## Table of formation energy and lattice parameter a for crystals of space group R32

The table lists the formation energy and lattice parameter a of 7 crystals of space group R32, calculated with WC in GPAW 26.7.0.

```
crystal	formation energy (eV/atom)	a (Å)
TiAl5	-0.1996	4.995
CaZrS3	-1.7687	6.728
Al5Mo	-0.2362	4.919
CaHfS3	-1.7679	6.708
LaYGa2O6	-2.7420	5.514
Al5W	-0.1483	4.913
TaAl5	-0.1926	5.017
```

Crystals with a larger lattice parameter a mostly have a lower formation energy. TaAl5 is an exception: its lattice parameter a is larger than that of Al5Mo (5.017 Å against 4.919 Å), yet its formation energy is higher (−0.1926 eV/atom against −0.2362 eV/atom). The 4 crystals that contain aluminium have a mean lattice parameter a of 4.961 Å, the others one of 6.317 Å.